## Density of states near the Fermi level, surface energy and mean nearest-neighbour distance of films that contain titanium

The table below lists the density of states near the Fermi level, surface energy and mean nearest-neighbour distance of 13 films that contain titanium, all calculated with PBEsol in VASP 6.6.1.

| crystal | crystal structure | film | DOS within 0.2 eV of the Fermi level (states/eV per atom) | surface energy (J/m²) | mean nearest-neighbour distance (Å) |
|---|---|---|---|---|---|
| TiMoSi3Ge(100) | C2 | 6.2 Å | 0.685 | 2.03 | 2.526 |
| TiAl4W(010) | Amm2 | 3.8 Å | 0.853 | 1.97 | 2.648 |
| Ti5MoN6(100) | C2/m | 8.9 Å | 0.477 | 2.79 | 2.043 |
| TiPt(001) | Pmma | 19.3 Å | 1.004 | 1.98 | 2.702 |
| ZrHf2TiN4(010) | C2/m | 6.3 Å | 0.469 | 3.01 | 2.080 |
| ZrTi2N3(001) | Immm | 13.8 Å | 0.373 | 3.06 | 2.097 |
| TiNi3(111) | Cu3Au type | 8.2 Å | 0.926 | 2.43 | 2.448 |
| ZrTiN2(010) | C2/m | 7.8 Å | 0.547 | 2.87 | 2.064 |
| TiTaSi2(100) | Immm | 5.3 Å | 0.792 | 2.23 | 2.563 |
| HfTiCN(110) | P4/mmm | 8.8 Å | 0.239 | 1.69 | 2.124 |
| TiCoSi(010) | Pnma | 3.7 Å | 0.894 | 2.57 | 2.326 |
| TiZn3(111) | Cu3Au type | 11.1 Å | 0.829 | 1.63 | 2.679 |
| TiAg(110) | P4/nmm | 8.1 Å | 1.156 | 1.83 | 2.769 |

The surface energy ranges from 1.63 J/m² for TiZn3(111) up to 3.06 J/m² for ZrTi2N3(001). Where the surface energy is higher, the mean nearest-neighbour distance tends to be smaller. Compare TiTaSi2(100) with HfTiCN(110). The surface energy is higher for TiTaSi2(100), 2.23 J/m² against 1.69 J/m², and still the mean nearest-neighbour distance of TiTaSi2(100) is larger: 2.563 Å against 2.124 Å. ZrTi2N3(001) likewise defies the tendency when set against Ti5MoN6(100). Its surface energy reaches 3.06 J/m², while Ti5MoN6(100) stops at 2.79 J/m². Yet the mean nearest-neighbour distance of ZrTi2N3(001), 2.097 Å, is larger than that of Ti5MoN6(100), 2.043 Å. On average, the surface energy comes to 2.98 J/m² for the 3 crystals that contain zirconium and to 2.11 J/m² for the rest.